In this exercise we work with 6 films with (10-10) faces that contain silicon, whose density of states near the Fermi level and work function were computed at the r2SCAN level in the unnamed code. The crystal structures used here had previously been relaxed with PBEsol.

| crystal | crystal structure | film | DOS within 0.2 eV of the Fermi level (states/eV per atom) | work function (eV) |
|---|---|---|---|---|
| Pd2Si(10-10) | P-62m | 11.2 Å | 0.243 | 4.758 |
| ScCuSi(10-10) | P-62m | 5.5 Å | 0.432 | 3.308 |
| Co2PtSi6(10-10) | P-3m1 | 6.6 Å | 0.464 | 4.981 |
| ZrReSi(10-10) | P-62m | 12.0 Å | 0.472 | 4.003 |
| TiReSi(10-10) | P-62m | 13.7 Å | 0.520 | 4.550 |
| Rh7Si2Pb5(10-10) | – | 11 Å, Si at the surface | 0.520 | 4.226 |

Of all entries, Co2PtSi6(10-10) shows the largest work function (4.981 eV), while ScCuSi(10-10) shows the smallest (3.308 eV). Comparing work function with density of states near the Fermi level row by row, no consistent pattern appears.